Each row holds one of 20 crystals that contain selenium. The columns give the Poisson's ratio, shear modulus, band gap and elastic constant C12, calculated with rev-vdW-DF2 in VASP.

| crystal | Poisson's ratio | shear modulus (GPa) | band gap (eV) | C12 (GPa) |
|---|---|---|---|---|
| SnSe2 (R-3m) | 0.27 | 15 | 0.3 | 25 |
| As4Se3 (R-3m) | 0.24 | 29 | 0.0 | 35 |
| WSe2 (P6_3/mmc) | 0.20 | 38 | 0.9 | 38 |
| WMo3Te6Se2 (P-6m2) | 0.20 | 32 | 0.4 | 31 |
| HSe (P4_12_12) | 0.27 | 7 | 2.1 | 8 |
| Al2TeSe (R3m) | 0.25 | 16 | 1.0 | 21 |
| WSnSe4 (P-6m2) | 0.31 | 17 | 0.0 | 27 |
| GaInSe2 (R3m) | 0.25 | 16 | 0.2 | 21 |
| WSe2 (R3m) | 0.21 | 36 | 1.0 | 39 |
| TiSe2 (CdI2 type) | 0.22 | 27 | 0.0 | 25 |
| Hf2Se3S (P3m1) | 0.21 | 25 | 0.3 | 25 |
| ZrSeS (P3m1) | 0.22 | 25 | 0.5 | 25 |
| TiSeS (P-3m1) | 0.21 | 29 | 0.0 | 26 |
| SiSe2 (I-42d) | 0.23 | 16 | 2.2 | 0 |
| TaPtSe4 (P-3m1) | 0.25 | 25 | 0.0 | 38 |
| BiSbSe3 (R3m) | 0.24 | 23 | 0.0 | 24 |
| GeSe (P6_3mc) | 0.23 | 20 | 0.0 | 32 |
| SnSe (P6_3mc) | 0.26 | 15 | 0.0 | 30 |
| Ni2SeS (P4mm) | 0.32 | 15 | 0.0 | 41 |
| Al2TeSe (P6_3mc) | 0.25 | 16 | 0.9 | 21 |

WSe2 (P6_3/mmc) has the highest shear modulus, with 38 GPa. HSe has the lowest, with 7 GPa. A higher Poisson's ratio tends to go with a lower shear modulus. The rule does not hold for every pair. Against the trend, the shear modulus of TaPtSe4 is higher than that of SiSe2, at 25 GPa against 16 GPa. This holds although the Poisson's ratio of TaPtSe4 is higher, at 0.25 against 0.23. The comparison of As4Se3 with Hf2Se3S gives another counterexample. For Poisson's ratio, the values are 0.24 for As4Se3 and 0.21 for Hf2Se3S, so the Poisson's ratio of As4Se3 is higher. For shear modulus, the values are 29 GPa for As4Se3 and 25 GPa for Hf2Se3S, so the shear modulus of As4Se3 is higher.